### Crystals of space group Cm, band gaps

Listed below are the band gaps of 10 crystals of space group Cm, as calculated with RPBE in GPAW. The structures used here come from an earlier relaxation with LDA. No calculation is involved in the mean atomic mass. It is fixed by the formula.

\begin{tabular}{lrr}
\hline
crystal & band gap (eV) & mean atomic mass (u) \\
\hline
Ga3AlN4 & 2.7 & 36.5 \\
AlGa3P4 & 1.6 & 45.0 \\
BaTaNb2O6 & 0.0 & 60.0 \\
AlGa6InAs6P2 & 0.9 & 67.0 \\
Ga3AlAs4 & 1.0 & 67.0 \\
Ga3B3Sb5As & 0.2 & 77.1 \\
Al2Ga3BSb5As & 0.3 & 79.8 \\
TaWMoAsP2 & 0.0 & 99.6 \\
TaWMoAs2P & 0.0 & 106.9 \\
Ta2W2Mo2As5P & 0.0 & 110.6 \\
\hline
\end{tabular}

On the whole, a higher mean atomic mass tends to come with a smaller band gap. Al2Ga3BSb5As and BaTaNb2O6 go against this tendency. With a mean atomic mass of 79.8 u, Al2Ga3BSb5As is above BaTaNb2O6 (60.0 u), while the band gap of Al2Ga3BSb5As, 0.3 eV, is larger than that of BaTaNb2O6, 0.0 eV. The 5 crystals that contain aluminium have a mean band gap of 1.3 eV, while the others average 0.0 eV.